**Maximum shift of a host atom, defect formation energy and outward shift of the neighbours of point defects in crystals that contain germanium**

For 12 point defects in crystals that contain germanium, maximum shift of a host atom, defect formation energy and outward shift of the neighbours were calculated with PET-MAD-S 1.6, using UPET. The table gives the results.

<table>
<tr><th>crystal</th><th>crystal structure</th><th>defect</th><th>max. shift of a host atom (Å)</th><th>defect formation energy (eV)</th><th>mean outward shift of neighbours (Å)</th></tr>
<tr><td>SiGe2</td><td>C2/m</td><td>Si vacancy (next to 4 Ge), cell of 23 atoms</td><td>0.374</td><td>2.67</td><td>-0.261</td></tr>
<tr><td>Ge3C</td><td>P3m1</td><td>Ge vacancy (site 4 of 6), cell of 31 atoms</td><td>2.135</td><td>1.49</td><td>0.010</td></tr>
<tr><td>SiGe7</td><td>P3m1</td><td>Ge vacancy (site 6 of 7), cell of 31 atoms</td><td>0.340</td><td>2.49</td><td>-0.314</td></tr>
<tr><td>PbGeO3</td><td>cubic perovskite</td><td>Ge-on-Pb antisite, cell of 40 atoms</td><td>0.191</td><td>1.03</td><td>-0.017</td></tr>
<tr><td>SiGe</td><td>Pm</td><td>Si-on-Ge antisite (site 8 of 8), cell of 32 atoms</td><td>0.040</td><td>0.03</td><td>-0.035</td></tr>
<tr><td>LaTiGe2</td><td>Cmcm</td><td>Ti vacancy, cell of 31 atoms</td><td>0.056</td><td>1.64</td><td>-0.018</td></tr>
<tr><td>Ir4SiGe3</td><td>R3</td><td>Ir-on-Ge antisite, cell of 32 atoms</td><td>0.447</td><td>1.54</td><td>-0.007</td></tr>
<tr><td>Si2GeC</td><td>R3m</td><td>Ge-on-Si antisite (next to 1 C), cell of 28 atoms</td><td>0.061</td><td>0.50</td><td>0.031</td></tr>
<tr><td>Ge</td><td>R-3</td><td>Ge vacancy (site 1 of 2), +1% biaxial strain in the (0001) plane, cell of 31 atoms</td><td>0.613</td><td>1.34</td><td>0.000</td></tr>
<tr><td>SnGeSiC</td><td>P6_3mc</td><td>Si-on-Sn antisite, cell of 32 atoms</td><td>0.203</td><td>0.08</td><td>-0.203</td></tr>
<tr><td>VWSi2Ge2</td><td>Amm2</td><td>V-on-W antisite, cell of 36 atoms</td><td>0.038</td><td>-0.28</td><td>-0.029</td></tr>
<tr><td>Ge4Se7S</td><td>C2</td><td>S-on-Se antisite (site 3 of 4), cell of 36 atoms</td><td>0.075</td><td>-0.16</td><td>-0.045</td></tr>
</table>

The Ge-on-Si antisite in Si2GeC has the largest outward shift of the neighbours in the table, 0.031 Å. The Ge vacancy in SiGe7 has the smallest, -0.314 Å. Across these crystals, outward shift of the neighbours does not follow maximum shift of a host atom in any clear way. Averaged over the 7 crystals that contain silicon, the outward shift of the neighbours comes to -0.117 Å. Over the others it comes to -0.014 Å. Energies are for neutral defects, with atoms taken from or given to the pure elements.